## Values of Poisson's ratio and effective hole mass in crystals of space group Cm

For 10 crystals of space group Cm, the Poisson's ratio and effective hole mass given below were calculated with r2SCAN+D3(BJ) using VASP.

```
crystal   Poisson's ratio  hole mass (mₑ)
AlIn3Se4            0.259            0.30
Ga2SeS              0.239            0.36
GaIn3S4             0.268            0.36
In2SeS              0.252            0.38
Ga3InS4             0.268            0.43
Al3InSe4            0.250            0.43
Al2SeS              0.248            0.51
W3SeS5              0.219            0.67
WSeS                0.220            0.74
W3Se5S              0.219            0.79
```

- The Poisson's ratio follows no steady trend down the group in the series Al2SeS 0.248, Ga2SeS 0.239, In2SeS 0.252.
- Where the Poisson's ratio is higher, the effective hole mass is usually smaller.
- Take Ga3InS4 and Ga2SeS. The Poisson's ratio of Ga3InS4 is higher, 0.268 against 0.239, but its effective hole mass, 0.43 mₑ, is larger than that of Ga2SeS, 0.36 mₑ.
- The 3 crystals that contain tungsten have a mean Poisson's ratio of 0.219. For the others, the mean is 0.255.